# Band gaps of crystals that contain oxygen

Using VASP with r2SCAN+rVV10, the band gaps were calculated for 12 crystals that contain oxygen, and the results are collected in the table below. For the relaxation of the crystal structures, PBE was used, a different method from the one behind these values. The mean atomic mass in the table is not a result of the calculations. It follows directly from the formula of each crystal.

```
crystal	structure	band gap (eV)	mean atomic mass (u)
CdO	rock salt	0.0	64
In3Ag5O4	C2/m	0.0	79
FeO	R-3m	0.0	36
Zr2HfNb2O10	R-3m	0.0	47
TiPbSO2	P4/mmm	0.4	64
SiGeSn2O8	Pmmm	1.6	39
TaNbO5	Cmcm	1.7	51
BaSnO2	R3m	2.0	72
TaNbO5	Pm	2.1	51
Sr2ZrTiO6	P4/mmm	2.1	41
Nb2O5	C2/m	3.0	38
Lu2AlGaO6	Cm	3.9	54
```

Knowing the band gap of a crystal here does not say much about its mean atomic mass.